### Crystals that contain magnesium: mean nearest-neighbour distances

This page gathers mean nearest-neighbour distances for 9 crystals that contain magnesium. None of these numbers are measured. They come from PET-OMat-S calculations run in UPET 0.3.1. The mean atomic mass column is not computed by the method. It is fixed by the formula of each crystal.

```
crystal            mean atomic mass (u)  mean nearest-neighbour distance (Å)
MgMnPtO4 (Imma)                    48.3                                 2.01
MgMnTe2 (P-3m1)                    83.6                                 2.94
BaMg2Sb2 (P4/nmm)                  85.9                                 3.07
SrMg2Bi2 (P-3m1)                  110.8                                 3.07
MgCu2O3 (P3m1)                     33.2                                 1.96
Mg3CdO4 (Cm)                       31.2                                 2.02
Mg3NCl3 (Pm-3m)                    27.6                                 2.46
MgZnO2 (Pmn2_1)                    30.4                                 1.99
MgZn3Se2S2 (P3m1)                  55.3                                 2.41
```

On the whole, a higher mean atomic mass goes with a larger mean nearest-neighbour distance in this table. Expect some exceptions. Not every pair follows this. For MgMnPtO4 the mean atomic mass is 48.3 u and the mean nearest-neighbour distance is 2.01 Å. For Mg3NCl3 they are 27.6 u and 2.46 Å. So the higher mean atomic mass here comes with the smaller mean nearest-neighbour distance.